**Table of band gap and density for crystals that contain magnesium**

For 17 crystals that contain magnesium, I calculated the band gap and density with LDA as implemented in VASP. The results are collected in the following table. As is usual for LDA, the volumes are likely slightly too small and the densities correspondingly slightly too high.

```json
[
  {"crystal": "Mg3ZnO4", "structure": "P-43m", "band gap (eV)": 2.827, "density (g/cm³)": 3.7},
  {"crystal": "TmMg", "structure": "CsCl type", "band gap (eV)": 0.000, "density (g/cm³)": 6.2},
  {"crystal": "MgCdS2", "structure": "P3m1", "band gap (eV)": 1.873, "density (g/cm³)": 3.6},
  {"crystal": "MgSc4Al2Cd", "structure": "R-3m", "band gap (eV)": 0.000, "density (g/cm³)": 3.9},
  {"crystal": "Mg3FeTe4", "structure": "P-4m2", "band gap (eV)": 0.000, "density (g/cm³)": 4.4},
  {"crystal": "MgGeSb2", "structure": "R3m", "band gap (eV)": 0.000, "density (g/cm³)": 4.6},
  {"crystal": "Cs8Mg4SbAs3I4", "structure": "P1", "band gap (eV)": 1.038, "density (g/cm³)": 4.1},
  {"crystal": "Mg2Zn3Te4Se", "structure": "Imm2", "band gap (eV)": 1.353, "density (g/cm³)": 5.0},
  {"crystal": "Mg3Zr3Tl2", "structure": "Amm2", "band gap (eV)": 0.000, "density (g/cm³)": 7.5},
  {"crystal": "MgZnCd2Te4", "structure": "Amm2", "band gap (eV)": 0.963, "density (g/cm³)": 5.5},
  {"crystal": "MgCu3O4", "structure": "P3m1", "band gap (eV)": 0.000, "density (g/cm³)": 5.3},
  {"crystal": "Mg5ZnO6", "structure": "P-3m1", "band gap (eV)": 3.734, "density (g/cm³)": 4.3},
  {"crystal": "Mg4Se3S", "structure": "R3m", "band gap (eV)": 2.571, "density (g/cm³)": 3.1},
  {"crystal": "MgVPO6", "structure": "Cm", "band gap (eV)": 2.118, "density (g/cm³)": 3.3},
  {"crystal": "Mg2ZrHfO6", "structure": "P4/mmm", "band gap (eV)": 0.721, "density (g/cm³)": 5.3},
  {"crystal": "MgAg", "structure": "R-3m", "band gap (eV)": 0.000, "density (g/cm³)": 6.3},
  {"crystal": "MgHgTeSe", "structure": "P4/mmm", "band gap (eV)": 0.000, "density (g/cm³)": 7.5}
]
```

The density and the band gap mostly move in opposite directions in this table: a higher density usually goes with a smaller band gap. For MgZnCd2Te4 and MgSc4Al2Cd, the trend is reversed: MgZnCd2Te4 has the higher density of the two (5.5 g/cm³ and 3.9 g/cm³), but the band gap of MgZnCd2Te4 (0.963 eV) is larger than that of MgSc4Al2Cd (0.000 eV). A similar departure occurs for Mg5ZnO6 relative to MgCdS2: the density is higher for Mg5ZnO6 (4.3 g/cm³ versus 3.6 g/cm³), but the band gap is larger for Mg5ZnO6 (3.734 eV versus 1.873 eV).